# Comparison of substitution energy and gap between filled and empty levels across point defects in crystals that contain oxygen

The following values of substitution energy and gap between filled and empty levels were computed for 7 point defects in crystals that contain oxygen. All calculations were performed with r2SCAN in the unnamed code.

| crystal | crystal structure | defect | substitution energy (eV) | gap between filled and empty levels (eV) |
|---|---|---|---|---|
| MnAl2O4 | spinel | Bi-doped, cell of 56 atoms | 6.62 | 0.000 |
| GeO2 | P4_12_12 | Fe-doped, cell of 24 atoms | 2.31 | 1.182 |
| GeSnO4 | P2/c | Cl-doped, cell of 24 atoms | 5.04 | 0.000 |
| K3NbO8 | I-42m | N-doped, cell of 24 atoms | 2.67 | 2.028 |
| KNbO3 | P4mm | Rb-doped, cell of 40 atoms | 0.42 | 1.996 |
| ZnAlNO | Pca2_1 | As-doped, cell of 32 atoms | 3.89 | 1.918 |
| BaZrO3 | I4/mcm | La-doped, cell of 30 atoms | 4.38 | 0.000 |

If the crystals are compared pairwise, the one with the larger gap between filled and empty levels mostly has the lower substitution energy. Exceptions do occur. For N-doped K3NbO8, a gap between filled and empty levels of 2.028 eV is found together with a substitution energy of 2.67 eV, and for Fe-doped GeO2, a gap between filled and empty levels of 1.182 eV together with a substitution energy of 2.31 eV. Thus N-doped K3NbO8 has the larger gap between filled and empty levels, but its substitution energy is higher. The defects are neutral, and their energies are given for atoms exchanged with the pure elements.